## Worked example with films with (111) faces: surface energy and work function

In this example, SIESTA 5.4.2 and PBEsol were used to calculate the surface energy and work function for 15 films with (111) faces, and the results are collected in the table below.

```
crystal,crystal structure,film,surface energy (J/m²),work function (eV)
Au(111),bcc,17.8 Å,1.651,4.8
TiPt3(111),Cu3Au type,9.0 Å,2.234,5.2
Sc3Sn(111),Cu3Au type,5.1 Å,1.294,3.2
TiZn3(111),Cu3Au type,6.7 Å,1.984,3.6
Co(111),fcc,18.0 Å,2.755,5.0
Al3Cu(111),Cu3Au type,9.0 Å,0.987,3.9
Ni(111),fcc,14.0 Å,2.745,4.9
ZnPt3(111),Cu3Au type,4.5 Å,2.074,5.5
Ag3Pt(111),Cu3Au type,4.6 Å,1.371,5.1
LiCd(111),Fd-3m,11.5 Å,1.408,3.3
Nb(111),bcc,6.6 Å,2.771,3.2
In2Pt(111),antifluorite,7.5 Å,0.975,4.0
Fe3Ni(111),Cu3Au type,8.0 Å,2.827,4.8
CrAu3(111),Cu3Au type,9.3 Å,1.334,5.1
Sn(111),fcc,13.9 Å,0.435,3.9
```

Compare Ni(111) and Nb(111): their surface energy is nearly the same (2.745 J/m² and 2.771 J/m²), but their work function differs clearly (4.9 eV and 3.2 eV). In this set of crystals, the surface energy does not tell us much about the work function. The two show no clear connection. Of the crystals listed, 4 contain platinum. Their mean work function is 5.0 eV, while the others have a mean of 4.2 eV.